Calculated band gap and effective electron mass for crystals that contain magnesium

Here we compare 13 crystals that contain magnesium. We calculate their band gap and effective electron mass with LDA (VWN), using FLEUR MaX-R8.1. PBEsol supplies the relaxed structures on which these calculations rest. The mean atomic mass does not come from the calculations. It follows from the formula.

<table>
<tr><th>crystal</th><th>structure</th><th>band gap (eV)</th><th>mean atomic mass (u)</th><th>electron mass (mₑ)</th></tr>
<tr><td>Mg2FeH6</td><td>Fm-3m</td><td>1.74</td><td>12.28</td><td>0.849</td></tr>
<tr><td>Mg3SO2</td><td>P-3m1</td><td>0.37</td><td>22.83</td><td>0.279</td></tr>
<tr><td>MgTiO3</td><td>cubic perovskite</td><td>1.60</td><td>24.03</td><td>0.310</td></tr>
<tr><td>Mg3ZnO4</td><td>Pm-3m</td><td>2.26</td><td>25.29</td><td>0.279</td></tr>
<tr><td>Mg2ZrTiO6</td><td>P4/mmm</td><td>1.04</td><td>28.37</td><td>0.270</td></tr>
<tr><td>KMgP</td><td>P4/nmm</td><td>1.60</td><td>31.46</td><td>0.187</td></tr>
<tr><td>MgCd2F6</td><td>P-3m1</td><td>3.16</td><td>40.35</td><td>0.442</td></tr>
<tr><td>MgZnCdO3</td><td>P3m1</td><td>1.09</td><td>41.68</td><td>0.203</td></tr>
<tr><td>Mg2HgO3</td><td>P-3m1</td><td>0.76</td><td>49.53</td><td>0.212</td></tr>
<tr><td>MgZnSe2</td><td>P3m1</td><td>1.45</td><td>61.91</td><td>0.120</td></tr>
<tr><td>Mg3HgSe2S2</td><td>Cmm2</td><td>1.37</td><td>61.95</td><td>0.156</td></tr>
<tr><td>KMgBi</td><td>P4/nmm</td><td>0.39</td><td>90.79</td><td>0.052</td></tr>
<tr><td>CaMg2Bi2</td><td>P-3m1</td><td>0.48</td><td>101.33</td><td>0.039</td></tr>
</table>

We find the largest effective electron mass for Mg2FeH6, at 0.849 mₑ, and the smallest effective electron mass for CaMg2Bi2, at 0.039 mₑ. Where the mean atomic mass is higher, the effective electron mass tends to be smaller. Compare MgCd2F6 and Mg3SO2. The mean atomic mass of MgCd2F6 is higher, 40.35 u against 22.83 u, but its effective electron mass is larger: 0.442 mₑ against 0.279 mₑ.